The table lists the band gap and electron affinity of 17 films with (11-20) faces, as calculated with PBE+D3(BJ) in SIESTA. The geometries used here had been relaxed with PBE.

| crystal | crystal structure | film | band gap (eV) | electron affinity (eV) |
|---|---|---|---|---|
| Al2Ga3As5(11-20) | R3m | 6.1 Å | 0.3 | 4.702 |
| Al2Ga3As4P(11-20) | R3m | 6.0 Å | 0.4 | 4.764 |
| GaInAs2(11-20) | R3m | 10.6 Å | 0.8 | 3.987 |
| MgZnO2(11-20) | R-3m | 6.1 Å | 0.9 | 3.797 |
| Al4C3(11-20) | R-3m | 8.4 Å | 0.9 | 3.710 |
| In4SbAs3(11-20) | P3m1 | 8.9 Å | 1.0 | 3.849 |
| Al3GaAs3P(11-20) | R3m | 8.0 Å | 1.2 | 4.014 |
| Ga2In3As3P2(11-20) | R3m | 8.4 Å | 1.2 | 3.802 |
| Mg3ZnO4(11-20) | R-3m | 7.6 Å | 1.3 | 2.990 |
| MgHgTeSe(11-20) | R3m | 11.2 Å | 1.3 | 3.838 |
| In5As3P2(11-20) | R3m | 4.3 Å | 1.8 | 3.333 |
| AlIn4As3P2(11-20) | R3m | 4.2 Å | 1.9 | 3.374 |
| AlGa2As2P(11-20) | P3m1 | 4.0 Å | 1.9 | 3.514 |
| ZnCdTe2(11-20) | P3m1 | 9.0 Å | 1.9 | 3.387 |
| BeCdTeSe(11-20) | P3m1 | 6.2 Å | 2.1 | 3.601 |
| AlGaPN(11-20) | R3m | 3.5 Å | 2.5 | 3.219 |
| LaAgO2(11-20) | P6_3/mmc | 7.7 Å | 2.5 | 1.567 |

The electron affinity is mostly smaller where the band gap is larger. This tendency is not followed by BeCdTeSe(11-20) and Mg3ZnO4(11-20). Although BeCdTeSe(11-20) has the larger band gap (2.1 eV against 1.3 eV), its electron affinity is larger (3.601 eV against 2.990 eV).